Calculated work function, surface energy and density of states near the Fermi level for films that contain titanium

We calculated the work function, surface energy and density of states near the Fermi level of 9 films that contain titanium with r2SCAN. The calculations were run in the unnamed plane-wave code, and the results are collected in the table below.

| crystal | crystal structure | film | work function (eV) | surface energy (J/m²) | DOS within 0.2 eV of the Fermi level (states/eV per atom) |
|---|---|---|---|---|---|
| TiTaNbC3(11-20) | P3m1 | 9.3 Å | 3.8 | 3.5 | 0.4 |
| Ti2GaC(11-20) | P6_3/mmc | 4.6 Å | 3.7 | 2.5 | 0.7 |
| TiW(001) | P2_1/m | 10.3 Å | 3.4 | 2.5 | 1.3 |
| TiMoN(100) | Imma | 6.2 Å | 3.6 | 2.1 | 0.7 |
| Ti2Mo2CN(100) | I-4m2 | 4.2 Å | 3.9 | 1.9 | 0.7 |
| Ti3In3Ir2(10-10) | P-62m | 12.6 Å | 4.2 | 1.9 | 0.5 |
| TiH2(111) | fluorite | 15.3 Å | 4.1 | 1.3 | 0.6 |
| TiSi(010) | Cmmm | 8.2 Å | 3.5 | 1.2 | 0.8 |
| TiSe(11-20) | NiAs type | 8.4 Å | 3.8 | 1.0 | 0.8 |

As a rule, crystals with a higher density of states near the Fermi level have a smaller work function, though the tendency is not strict. Compare TiSe(11-20) with TiMoN(100): the density of states near the Fermi level of TiSe(11-20) is higher (0.8 states/eV per atom against 0.7 states/eV per atom), while its work function is larger (3.8 eV against 3.6 eV). This runs against the tendency. Of the crystals listed, Ti3In3Ir2(10-10) has the largest work function, at 4.2 eV, and TiW(001) has the smallest work function, at 3.4 eV.